### Change in volume per atom and distance to the site's neighbours across a set of point defects in crystals that contain selenium

None of the values in this table are measured. The change in volume per atom and distance to the site's neighbours of these 12 point defects in crystals that contain selenium come from PBEsol calculations carried out in GPAW.

```json
[
  {"crystal": "Pb3SeS2", "crystal structure": "P2/m", "defect": "P-doped, cell of 24 atoms", "change in volume (%)": -1.99, "mean distance to neighbours (Å)": 2.8755},
  {"crystal": "In2HgSe4", "crystal structure": "I-4", "defect": "Al-doped, cell of 35 atoms", "change in volume (%)": -0.06, "mean distance to neighbours (Å)": 2.4256},
  {"crystal": "SnSe", "crystal structure": "rock salt", "defect": "6.25% Bi", "change in volume (%)": 0.46, "mean distance to neighbours (Å)": 2.9804},
  {"crystal": "Ga2CdSe4", "crystal structure": "I-4", "defect": "Tl-doped, cell of 35 atoms", "change in volume (%)": 1.77, "mean distance to neighbours (Å)": 2.8227},
  {"crystal": "PbSe", "crystal structure": "I4/mmm", "defect": "12.5% Au, +1% biaxial strain in the (001) plane", "change in volume (%)": -2.87, "mean distance to neighbours (Å)": 2.9932},
  {"crystal": "Zn6Be2TeSeS6", "crystal structure": "Pm", "defect": "Bi-doped, cell of 32 atoms", "change in volume (%)": 2.83, "mean distance to neighbours (Å)": 2.5686},
  {"crystal": "Cd3TeSe2", "crystal structure": "P6_3mc", "defect": "Zn-doped, cell of 36 atoms", "change in volume (%)": -1.20, "mean distance to neighbours (Å)": 2.4914},
  {"crystal": "CsMo3Se3", "crystal structure": "P6_3/m", "defect": "Cl-doped, cell of 28 atoms", "change in volume (%)": -0.25, "mean distance to neighbours (Å)": 2.6049},
  {"crystal": "TeSe5", "crystal structure": "P1", "defect": "10% Br", "change in volume (%)": 2.23, "mean distance to neighbours (Å)": 2.9138},
  {"crystal": "GaInCu2Se4", "crystal structure": "I-4", "defect": "Cd-doped, cell of 32 atoms", "change in volume (%)": 2.94, "mean distance to neighbours (Å)": 2.6254},
  {"crystal": "K2Se3", "crystal structure": "Cc", "defect": "Sb-doped, cell of 30 atoms", "change in volume (%)": 1.68, "mean distance to neighbours (Å)": 2.5801},
  {"crystal": "Mg4TeSeS2", "crystal structure": "P3m1", "defect": "12.5% As, −2% biaxial strain in the (0001) plane", "change in volume (%)": 0.83, "mean distance to neighbours (Å)": 2.5253}
]
```

The largest distance to the site's neighbours in the table belongs to PbSe with 12.5% Au, at 2.9932 Å, and the smallest to Al-doped In2HgSe4, at 2.4256 Å. Sorting the table by change in volume per atom does not put the distance to the site's neighbours in any recognisable order.